Using GPAW at the PBEsol level, we obtain the band gap and ionisation energy for 12 films with (010) faces that contain tellurium. The table below summarizes them.

| crystal | crystal structure | film | band gap (eV) | ionisation energy (eV) |
|---|---|---|---|---|
| BiSbTe2Se(010) | Cm | 4.3 Å | 1.2 | 4.832 |
| Mg2Cd3Te3Se2(010) | Cm | 4.5 Å | 2.3 | 5.737 |
| Hg2TeSe(010) | Pmc2_1 | 7.7 Å | 0.4 | 4.942 |
| CdHg2Te3(010) | – | 14 Å, Te at the surface | 0.6 | 5.044 |
| Sn2Sb2Te5(010) | Cm | 6.2 Å | 0.6 | 4.359 |
| MgCd2Te3(010) | Imm2 | 13.7 Å | 1.6 | 5.548 |
| Mg3ZnCd2Te6(010) | Cm | 6.8 Å | 1.9 | 5.418 |
| RbHfAgTe3(010) | P2_1/m | 8.3 Å | 1.1 | 4.651 |
| Sn2Sb2Te4Se(010) | Cm | 6.1 Å | 0.5 | 4.261 |
| InTe(010) | C2/m | 8.8 Å | 0.5 | 4.998 |
| MnZnCdTe3(010) | Imm2 | 6.6 Å | 0.1 | 4.619 |
| Sc2Sb2Te5Se(010) | Cm | 4.0 Å | 0.9 | 5.036 |

Mg2Cd3Te3Se2(010) shows the largest band gap in the table (2.3 eV), while MnZnCdTe3(010) shows the smallest (0.1 eV). A larger band gap tends to go with a higher ionisation energy in this table.

Compare BiSbTe2Se(010) with CdHg2Te3(010). The band gap of BiSbTe2Se(010) is larger (1.2 eV against 0.6 eV), while its ionisation energy is lower (4.832 eV against 5.044 eV). If we separate the 3 crystals that contain magnesium from the rest, their mean band gap is 1.9 eV, against 0.7 eV for the remainder.